Mean nearest-neighbour distance and band gap for a set of crystals that contain zinc

This entry collects calculated values of the mean nearest-neighbour distance and band gap for 11 crystals that contain zinc. All calculations were carried out in ABINIT at the PBE level.

```
crystal,mean nearest-neighbour distance (Å),band gap (eV)
ZnHg3Te4 (P-43m),2.77,0.00
HgZnTe2 (P3m1),2.74,0.00
TiZnPt2 (Heusler),2.71,0.00
Sr2ZnPdSi6 (Cm),2.63,0.00
ZnIn2Se4 (I-42m),2.54,0.83
ZnSnAs2 (I-42d),2.54,0.00
ZnGeAs2 (I-42d),2.48,0.00
Mg3ZnS4 (P-43m),2.41,2.87
KZnF3 (cubic perovskite),2.23,3.87
MgZnF4 (I4_1md),2.03,4.61
Zn2GeSnO6 (R3),1.97,1.68
```

The largest mean nearest-neighbour distance in the table belongs to ZnHg3Te4 (2.77 Å), the smallest to Zn2GeSnO6 (1.97 Å). Crystals with a larger mean nearest-neighbour distance tend, on the whole, to have a smaller band gap. KZnF3 and Zn2GeSnO6 illustrate that the relation is not strict: KZnF3 has the larger mean nearest-neighbour distance of the two (2.23 Å against 1.97 Å), yet the larger band gap (3.87 eV against 1.68 eV). With PBE, calculated band gaps tend to fall below measured values.